For each of 8 crystals of space group F-43m that contain oxygen, the following table gives the minimum direct gap, lattice parameter a and effective electron mass as calculated with r2SCAN in GPAW 26.7.0.

```
crystal     minimum direct gap (eV)   a (Å)  electron mass (mₑ)
BaSrZrPbO6                    3.111  8.4184                0.38
HfSiO4                        5.366  8.2261                0.64
BaSrZrTiO6                    2.848  8.1280                0.65
SiCO4                         6.304  6.8443                0.66
ZrSiO4                        5.473  8.2398                0.66
KLaHfTiO6                     2.863  8.0148                0.67
BeWO4                         5.551  7.8249                2.79
TiSiO4                        4.791  7.9137                3.93
```

In most cases, a larger lattice parameter a goes together with a smaller effective electron mass. Compared with SiCO4, TiSiO4 has a larger lattice parameter a (7.9137 Å vs. 6.8443 Å) and still a larger effective electron mass (3.93 mₑ vs. 0.66 mₑ), contrary to the trend. No uniform trend of the lattice parameter a accompanies the steps down the group in TiSiO4 7.9137 Å, ZrSiO4 8.2398 Å, HfSiO4 8.2261 Å.